Calculated maximum atomic spin moment, formation energy and degree of spin polarisation near the Fermi level of crystals that contain ruthenium

We consider here 18 crystals that contain ruthenium, whose maximum atomic spin moment, formation energy and degree of spin polarisation near the Fermi level were computed with PBEsol in GPAW 26.7.0 and are listed in the table that follows.

```
crystal            max. spin moment of an atom (μB)  formation energy (eV/atom)  degree of spin polarisation (%)
Ru6GeSn (R-3m)                                  0.7                      0.1673                             1.44
Co3Ni2Ru3 (Pmm2)                                0.7                      0.1150                             2.84
La2AlRuO6 (R-3)                                 0.7                     −2.7536                            86.00
K2AgRuF6 (Fm-3m)                                0.8                     −1.9216                            99.99
Ni2Cu2Ru (C2/m)                                 0.9                      0.1715                            19.97
VRuBi2O6 (P4/mmm)                               1.0                     −1.2372                            55.79
Al5CoNi2Ru (Pmm2)                               1.0                     −0.1884                            15.51
Ba2SrRuSe6 (R-3)                                1.1                     −1.0401                            12.14
CoNiRu2 (P2/m)                                  1.1                      0.1830                            10.27
TiRuPb2O6 (I4/m)                                1.3                     −1.6884                            52.98
ZrRuPb2O6 (I4mm)                                1.4                     −1.7773                            78.17
SrCaHfRuO6 (I-4)                                1.4                     −2.6144                            96.23
Ta2FeRu (P4/mmm)                                1.4                     −0.2503                            37.88
CoRu (P-3m1)                                    1.5                      0.1105                             6.97
Co4NiRu3 (Amm2)                                 1.5                      0.1105                             2.83
Co4Ni2Ru (Cm)                                   1.6                      0.0833                            28.03
GaFe2Ru (Heusler)                               2.2                      0.0660                            38.87
Fe2RuPb (Heusler)                               2.2                      0.5303                            49.44
```

On the whole, crystals with a higher degree of spin polarisation near the Fermi level have a lower formation energy, though the tendency is not without exceptions. Compare Fe2RuPb with Ba2SrRuSe6. With 49.44 % against 12.14 %, Fe2RuPb has a higher degree of spin polarisation near the Fermi level, yet its formation energy of 0.5303 eV/atom is higher than the −1.0401 eV/atom of Ba2SrRuSe6.